This brief covers 10 crystals of space group R-3m. The density and volume per atom in the table come from my PBEsol calculations in VASP 6.6.1. I took the mean atomic mass from the formula, not from the calculations.

\begin{tabular}{lrrr}
\hline
crystal & density (g/cm³) & volume per atom (Å³) & mean atomic mass (u) \\
\hline
NaHF2 & 2.16 & 11.9 & 15.50 \\
MgS & 2.66 & 17.6 & 28.18 \\
Ca2BBrN2 & 3.03 & 18.1 & 33.15 \\
Si3Ge & 3.15 & 20.6 & 39.22 \\
NaCrO2 & 4.38 & 10.1 & 26.75 \\
Zn2PCl & 4.63 & 17.7 & 49.30 \\
LiBiSe2 & 6.63 & 23.4 & 93.47 \\
CuO & 7.26 & 9.1 & 39.77 \\
ZrNbN2 & 7.94 & 11.1 & 53.04 \\
PdRh & 12.43 & 14.0 & 104.66 \\
\hline
\end{tabular}

Of all entries, PdRh shows the highest density, 12.43 g/cm³. At the other end is NaHF2, with 2.16 g/cm³. As a rule, the mean atomic mass is higher where the density is higher, with some exceptions.

NaCrO2 and Ca2BBrN2 do not fit the tendency. With 4.38 g/cm³ against 3.03 g/cm³, NaCrO2 has the higher density, while its mean atomic mass of 26.75 u is lower than the 33.15 u of Ca2BBrN2. Ca2BBrN2 is the less dense crystal despite its heavier atoms. The reason is its volume per atom, 18.1 Å³ compared with 10.1 Å³ for NaCrO2, which more than offsets the extra mass.